### Table of calculated elastic constant C33, bulk modulus and shear modulus for crystals of three elements

For 18 crystals of three elements, the elastic constant C33, bulk modulus and shear modulus given in the table were obtained from PET-OMAD-S calculations performed with UPET 0.3.1.

| crystal | structure | C33 (GPa) | bulk modulus (GPa) | shear modulus (GPa) |
|---|---|---|---|---|
| NbCu3S4 | I-42m | 106.96 | 91.91 | 16.6 |
| Hf2CdAg | P4mm | 132.57 | 97.33 | 43.2 |
| AlB2As3 | I-4m2 | 195.36 | 104.83 | 62.1 |
| Pd4SiGe | P-6 | 182.92 | 175.90 | 50.6 |
| CrWO6 | P4/nmm | 22.78 | 56.13 | 46.2 |
| PtRhPb4 | I422 | 132.40 | 83.61 | 24.8 |
| BaAgAs | P6_3/mmc | 58.59 | 48.81 | 29.3 |
| WSiC2 | P-4m2 | 370.42 | 232.95 | 23.6 |
| KRh2P2 | I4/mmm | 51.99 | 54.87 | 36.9 |
| Zn3Al2Pt3 | R3m | 112.56 | 113.10 | 19.4 |
| InCu2Au | P-3m1 | 174.65 | 113.46 | 24.1 |
| BaPdTe | I4_1md | 107.03 | 54.86 | 22.8 |
| ReWO6 | P4/mbm | 634.66 | 167.54 | 122.4 |
| TlAgSe2 | I-42d | 59.10 | 47.84 | 14.1 |
| Sc3Ge2Cl | P-3m1 | 79.34 | 48.18 | 24.5 |
| LiMgPt6 | P4/mmm | 259.61 | 179.09 | 87.1 |
| Cd2SeS | R3m | 86.38 | 55.03 | 15.2 |
| AlIn4Sb5 | I-4m2 | 63.01 | 43.26 | 21.0 |

A higher elastic constant C33 is mostly found in crystals whose bulk modulus is also higher. This trend does not hold for every pair, however. Of CrWO6 and Sc3Ge2Cl, CrWO6 has the higher bulk modulus (56.13 GPa against 48.18 GPa), yet its elastic constant C33 (22.78 GPa) is lower than that of Sc3Ge2Cl (79.34 GPa). A mean elastic constant C33 of 342.62 GPa is found for the 3 crystals that contain tungsten, against 120.16 GPa for the remaining crystals.